What follows is a table of formation energy, mean nearest-neighbour distance, density and density of states near the Fermi level for 18 crystals of space group P4/mmm that contain selenium, computed with VASP 6.6.1 at the r2SCAN level.

```
crystal      formation energy (eV/atom)  mean nearest-neighbour distance (Å)  density (g/cm³)  DOS within 0.2 eV of the Fermi level (states/eV per atom)
TlCu4Se3                        −0.2495                                2.559            7.434                                                       0.37
RbSr3AsSe2                      −1.5249                                3.101            3.713                                                       0.19
CdPtTeSe                        −0.2723                                2.791            9.578                                                       0.32
CrSeO6                          −0.5429                                1.782            4.102                                                       0.46
CdSnSe2                         −0.5212                                2.921            6.478                                                       0.17
Mg3Ag2P2Se                      −0.5134                                2.700            4.805                                                       0.37
GaInSe2                         −0.4557                                2.837            6.181                                                       0.37
Zn2Sn2TeSe3                     −0.3298                                2.867            6.277                                                       0.21
AlPbAsSe                        −0.2448                                2.858            6.742                                                       0.21
Hg4Te2SeS                       −0.0179                                2.933            9.485                                                       0.52
CdGeSe2                         −0.3897                                2.826            6.289                                                       0.07
ZnSnSeS                         −0.4056                                2.757            5.660                                                       0.21
NaCu4Se3                        −0.3900                                2.539            5.842                                                       0.37
Pt2TeSe                         −0.1044                                2.696           12.487                                                       0.50
AlGeAsSe                        −0.2063                                2.691            5.299                                                       0.18
ZnSnSe2                         −0.3780                                2.837            6.154                                                       0.20
PtPb3TeSe3                      −0.2853                                2.951            8.992                                                       0.33
Pt2SeO                           0.3444                                2.443           13.183                                                       0.57
```

As a rule, though not without exceptions, the crystals whose density is higher are also those whose formation energy is higher. An example that runs the other way is CdSnSe2, whose density of 6.478 g/cm³ is higher than the 5.299 g/cm³ of AlGeAsSe, while its formation energy, −0.5212 eV/atom, is lower than the −0.2063 eV/atom found for AlGeAsSe. The formation energy is highest for Pt2SeO, with 0.3444 eV/atom, and lowest for RbSr3AsSe2, with −1.5249 eV/atom.